Table 1 gives calculated values of heat capacity at 300 K, Grüneisen parameter, Poisson's ratio and linear thermal expansion coefficient at 300 K for 10 crystals that contain arsenic. The calculations used LDA and were run in VASP.

| crystal | isobaric heat capacity at 300 K (J/(K·mol of atoms)) | Grüneisen parameter at 300 K | Poisson's ratio | linear thermal expansion at 300 K (×10⁻⁶/K) |
|---|---|---|---|---|
| B4AsN3 (P-43m) | 12.4 | 1.12 | 0.161 | 4 |
| AlAs (zinc blende) | 22.0 | 0.52 | 0.271 | 4 |
| BAs (zinc blende) | 17.0 | 0.81 | 0.154 | 4 |
| B4As3N (P-43m) | 16.0 | 0.95 | 0.164 | 4 |
| InAs (zinc blende) | 23.8 | 0.58 | 0.302 | 5 |
| B2AsN (P-4m2) | 14.7 | 1.16 | 0.170 | 5 |
| GaAs (zinc blende) | 23.3 | 0.74 | 0.246 | 6 |
| Sc2AsP (P4/mmm) | 22.8 | 1.47 | 0.244 | 10 |
| ScAs (rock salt) | 23.5 | 1.52 | 0.248 | 10 |
| Ca2AsI (R-3m) | 24.5 | 1.48 | 0.242 | 18 |

Across the table, the Poisson's ratio is highest for InAs and lowest for BAs. The two values are 0.302 and 0.154. In most cases, a higher heat capacity at 300 K goes with a higher Poisson's ratio. A counterexample is found in Ca2AsI and AlAs. With 24.5 J/(K·mol of atoms) against 22.0 J/(K·mol of atoms), Ca2AsI has the higher heat capacity at 300 K. With 0.242 against 0.271, its Poisson's ratio is still lower than that of AlAs. The mean Poisson's ratio is 0.162 over the 4 crystals that contain boron. Over all other crystals it is 0.259.